For 6 films that contain lanthanum, we calculated the band gap, surface energy and mean nearest-neighbour distance with r2SCAN+D3(BJ), using the unnamed code. The results are collected in the table.

| crystal | crystal structure | film | band gap (eV) | surface energy (J/m²) | mean nearest-neighbour distance (Å) |
|---|---|---|---|---|---|
| LaSe(110) | rock salt | 12.8 Å | 0.00 | 1.1 | 2.987 |
| LaSO(110) | Cmce | 8.0 Å | 2.30 | 1.2 | 2.197 |
| La4S3N2(100) | Pnnm | 10.2 Å | 1.27 | 1.2 | 2.522 |
| LaSbO4(001) | Pbcn | 7.7 Å | 2.84 | 1.4 | 2.002 |
| LaScO3(100) | Pnma | 5.8 Å | 3.79 | 1.4 | 2.079 |
| KLaHf2O6(100) | I-42m | 8.5 Å | 4.15 | 1.5 | 2.118 |

Crystals with a larger band gap tend to have a higher surface energy as well. With 4.15 eV, the band gap of KLaHf2O6(100) is the largest in this table. The band gap of LaSe(110), 0.00 eV, is the smallest.